**Shear modulus and volume per atom across crystals of three elements**

The table below lists the shear modulus and volume per atom of 17 crystals of three elements, calculated with SevenNet-l3i5 in SevenNet.

```
crystal,structure,shear modulus (GPa),volume per atom (Å³)
VMo2N3,R32,113.5,9.7
TiAl4C4,P-3m1,109.5,11.3
GaAl3N4,P-43m,106.8,10.9
Mn2FeSi,Heusler,78.3,11.0
Ta3Si2Ge4,C222,76.7,15.9
Co3Ni2Cu3,P2/m,72.9,11.1
ScAlN2,P3m1,60.9,12.6
MnSnO3,R3c,60.4,12.3
Mg4Ga2O7,P6_3/mmc,47.8,11.6
TiCd2O4,Pbam,45.7,12.4
V6NiGe,Pm-3,42.9,13.2
TiC2O6,C2,37.2,10.2
Sc3TiO6,P-62m,34.9,14.3
LaAlGe,I4_1md,34.3,23.7
RuTeS,Cm,23.7,20.7
K2CaF4,I4/mmm,20.5,19.3
MnZnAs,P4/nmm,17.0,16.1
```

VMo2N3 has the highest shear modulus in the set, at 113.5 GPa, while the lowest shear modulus belongs to MnZnAs, at 17.0 GPa. On the whole, the higher the shear modulus, the smaller the volume per atom. Compare Ta3Si2Ge4 and TiC2O6. The shear modulus of Ta3Si2Ge4 (76.7 GPa) is higher than that of TiC2O6 (37.2 GPa), but the volume per atom of Ta3Si2Ge4 (15.9 Å³) is larger than that of TiC2O6 (10.2 Å³).